We calculated the maximum zone-centre phonon frequencies without LO shift of 11 crystals of two elements. The method was PET-MAD-S 1.6+D3(BJ). The calculations ran in UPET. Note the difference between the columns. The mean atomic mass follows from the formula, not from the calculations.

\begin{tabular}{lrr}
\hline
crystal & mean atomic mass (u) & max. phonon at Γ, no LO shift (cm⁻¹) \\
\hline
HgSe (P3\_221) & 139.8 & 226.1 \\
BaTe (rock salt) & 132.5 & 100.6 \\
RbI (CsCl type) & 106.2 & 69.5 \\
GaTe (R3m) & 98.7 & 292.4 \\
NbP (I4\_1md) & 61.9 & 371.5 \\
CuCl (P4/nmm) & 49.5 & 257.6 \\
C5Br4 (P2\_1/c) & 42.2 & 1510.9 \\
FeS2 (Pnnm) & 40.0 & 456.7 \\
P2S3 (P-1) & 31.6 & 475.7 \\
MgO (rock salt) & 20.2 & 418.9 \\
SiO2 (P6\_222) & 20.0 & 1159.5 \\
\hline
\end{tabular}

The highest maximum zone-centre phonon frequency without LO shift in the table belongs to C5Br4, at 1510.9 cm⁻¹. The lowest belongs to RbI, at 69.5 cm⁻¹. Crystals with a higher mean atomic mass mostly have a lower maximum zone-centre phonon frequency without LO shift.

An exception is C5Br4. Its mean atomic mass of 42.2 u is higher than the 20.2 u of MgO. Its maximum zone-centre phonon frequency without LO shift of 1510.9 cm⁻¹ is higher than the 418.9 cm⁻¹ of MgO. Compare HgSe with RbI. The mean atomic mass is 139.8 u for HgSe and 106.2 u for RbI. HgSe thus has the higher mean atomic mass. Its maximum zone-centre phonon frequency without LO shift is nevertheless higher, with 226.1 cm⁻¹ versus 69.5 cm⁻¹. This is another exception.